The table lists the density and lattice parameter a of 14 crystals of space group Fmmm that contain tungsten, calculated with PET-OMat-S in UPET 0.3.1.

```
crystal  density (g/cm³)  a (Å)
Re2W                19.9   3.12
ReW2                19.4   3.15
TaW2                18.1   3.22
Ta2W3               17.9   3.22
AgW4                17.0   3.19
Ta6W                16.8   3.28
CoW2                16.6   3.52
TiW4                16.1   3.18
W3Mo2               15.4   3.18
NbW2                15.2   3.22
TiW2                14.2   3.18
AlW2                13.8   3.18
WMo2                13.1   3.17
Nb2W                11.7   3.25
```

In this table, the density and the lattice parameter a show no clear relation. The highest density is found for Re2W and the lowest for Nb2W, with 19.9 g/cm³ and 11.7 g/cm³.